Listed here are 8 crystals of two elements together with their Fermi velocity and density of states near the Fermi level, which were obtained from SCAN calculations in GPAW 26.7.0. For every crystal, the structure entering these calculations had first been relaxed with r2SCAN. Mean atomic masses were obtained from the formulas and are not outputs of the calculations.

| crystal | mean Fermi velocity (×10⁵ m/s) | DOS within 0.2 eV of the Fermi level (states/eV per atom) | mean atomic mass (u) |
|---|---|---|---|
| ZnAl (Fd-3m) | 13.8 | 0.34 | 46.2 |
| InSb (P4/mmm) | 9.9 | 0.52 | 118.3 |
| AlCu (R-3m) | 9.0 | 0.33 | 45.3 |
| LaC2 (I4/mmm) | 7.6 | 0.32 | 54.3 |
| LaCu2 (P6/mmm) | 5.7 | 0.59 | 88.7 |
| PtRu (WC type) | 3.7 | 1.32 | 148.1 |
| TiCu (WC type) | 2.9 | 1.11 | 55.7 |
| Na3N (ReO3 type) | 1.2 | 0.67 | 20.7 |

There is a general tendency for the Fermi velocity to be lower where the density of states near the Fermi level is higher. An exception is ZnAl: its density of states near the Fermi level (0.34 states/eV per atom) is higher than that of LaC2 (0.32 states/eV per atom), yet its Fermi velocity, 13.8 ×10⁵ m/s, is higher than that of LaC2 (7.6 ×10⁵ m/s). A further counterexample is given by PtRu relative to Na3N. Here the higher density of states near the Fermi level belongs to PtRu (1.32 states/eV per atom vs. 0.67 states/eV per atom), and yet PtRu has a higher Fermi velocity, 3.7 ×10⁵ m/s as opposed to 1.2 ×10⁵ m/s. Of all entries, Na3N has the lowest Fermi velocity at 1.2 ×10⁵ m/s, whereas ZnAl reaches 13.8 ×10⁵ m/s, the highest Fermi velocity listed.